For 6 crystals that contain sulfur, we calculated the density, effective hole mass and effective electron mass using PBEsol as implemented in VASP 6.6.1, and the results are collected here.

```
crystal,structure,density (g/cm³),hole mass (mₑ),electron mass (mₑ)
Sb2As2Te3S3,Cm,5.57,0.59,0.1
CaAgAuSiS4,C2,4.89,0.37,0.3
NaSbS3,R3c,3.55,2.85,0.4
AlGaAg2Se2S2,P-4,4.95,0.39,0.1
Mg5PbSe4S2,Cm,3.69,0.76,0.7
Zn5HgS6,Pm,4.94,0.36,0.1
```

- Sb2As2Te3S3 shows the highest density in the table, at 5.57 g/cm³, while NaSbS3 shows the lowest, at 3.55 g/cm³.
- Crystals with a larger effective electron mass tend to have a lower density.
- For Mg5PbSe4S2 and NaSbS3 the pattern is reversed: Mg5PbSe4S2 leads in effective electron mass (0.7 mₑ against 0.4 mₑ), yet its density is higher (3.69 g/cm³ against 3.55 g/cm³).

Some of the crystals considered here exist only on paper, and calculations like these cannot show whether all of them can be made.